Results for crystals that contain yttrium: volume per atom and maximum zone-centre phonon frequency without LO shift

Using SevenNet at the SevenNet-0 level, we calculated the volume per atom and maximum zone-centre phonon frequency without LO shift of 12 crystals that contain yttrium. The values are listed below.

| crystal | volume per atom (Å³) | max. phonon at Γ, no LO shift (cm⁻¹) |
|---|---|---|
| Y6ScInN8 (C2/m) | 14.239 | 546 |
| LaYTi2S6 (Fm-3m) | 19.477 | 522 |
| LaYCo4P4 (C2/m) | 14.686 | 346 |
| YRh (CsCl type) | 20.440 | 113 |
| YAl2Si2 (P-3m1) | 20.209 | 341 |
| YNbO4 (P2_1) | 12.499 | 733 |
| LuYTi2O6 (P4/mmm) | 11.702 | 702 |
| Y3NbO7 (Cmmm) | 13.912 | 701 |
| LaYZnO4 (I4mm) | 13.476 | 650 |
| YIn3Te4 (I422) | 30.628 | 133 |
| GdY3Ti4O12 (Pm) | 11.812 | 528 |
| YScAl2O6 (P-3m1) | 11.329 | 807 |

- Of the crystals in the table, YScAl2O6 has the highest maximum zone-centre phonon frequency without LO shift (807 cm⁻¹) and YRh the lowest maximum zone-centre phonon frequency without LO shift (113 cm⁻¹).
- There is a general tendency for the maximum zone-centre phonon frequency without LO shift to fall as the volume per atom rises: a larger volume per atom mostly goes with a lower maximum zone-centre phonon frequency without LO shift.
- The trend does not hold everywhere. Compare Y3NbO7 and GdY3Ti4O12, with a volume per atom of 13.912 Å³ and 11.812 Å³ respectively. Although Y3NbO7 has the larger volume per atom, its maximum zone-centre phonon frequency without LO shift of 701 cm⁻¹ is higher than the 528 cm⁻¹ found for GdY3Ti4O12.
- Of the crystals in the table, 6 contain oxygen. Their mean maximum zone-centre phonon frequency without LO shift is 687 cm⁻¹, whereas that of the rest is 334 cm⁻¹.